## Crystals of space group P-3m1: volume per atom and band gap

Calculated with PBEsol+D3(BJ) in GPAW 26.7.0, the volume per atom and band gap of 15 crystals of space group P-3m1 are collected in the table below. From the formula alone follows the mean atomic mass, which is therefore not a calculated quantity.

| crystal | mean atomic mass (u) | volume per atom (Å³) | band gap (eV) |
|---|---|---|---|
| Ga2SeS | 62.62 | 21.92 | 1.11 |
| BaMg2Sb2 | 85.89 | 30.20 | 0.74 |
| CaMg2As2 | 47.71 | 21.97 | 1.09 |
| CaMg2Bi2 | 101.33 | 28.04 | 0.58 |
| Ag2AuSb | 133.62 | 18.36 | 0.00 |
| Li6NCl3 | 16.20 | 13.43 | 1.93 |
| La2O3 | 65.16 | 15.61 | 3.78 |
| CaMg2Sb2 | 66.44 | 26.49 | 0.63 |
| BaCa2Sb2 | 92.20 | 35.87 | 1.01 |
| BS | 21.44 | 13.03 | 1.65 |
| BSe | 44.89 | 15.30 | 1.41 |
| CaH2O2 | 14.82 | 10.07 | 4.36 |
| Al3Cu2 | 41.61 | 14.05 | 0.00 |
| MgH2O2 | 11.66 | 7.60 | 4.59 |
| Ag2AuSn | 132.85 | 17.97 | 0.00 |

- The largest volume per atom in the table belongs to BaCa2Sb2 (35.87 Å³), the smallest to MgH2O2 (7.60 Å³).
- Crystals with a larger volume per atom mostly have a higher mean atomic mass as well.
- An exception is BaMg2Sb2 against Ag2AuSb: BaMg2Sb2 has the larger volume per atom of the two (30.20 Å³ against 18.36 Å³), yet its mean atomic mass of 85.89 u is lower than that of Ag2AuSb (133.62 u).
- Also at odds with the tendency are CaMg2Sb2 and Ag2AuSn. With 26.49 Å³ against 17.97 Å³, CaMg2Sb2 has the larger volume per atom, while its mean atomic mass is lower (66.44 u compared with 132.85 u for Ag2AuSn).
- Along the series CaMg2As2 21.97 Å³, CaMg2Sb2 26.49 Å³, CaMg2Bi2 28.04 Å³, where one element moves down its group, the volume per atom rises at each step.
- Of the entries, 4 contain antimony, and their mean volume per atom is 27.73 Å³, compared with 16.27 Å³ for the remaining crystals.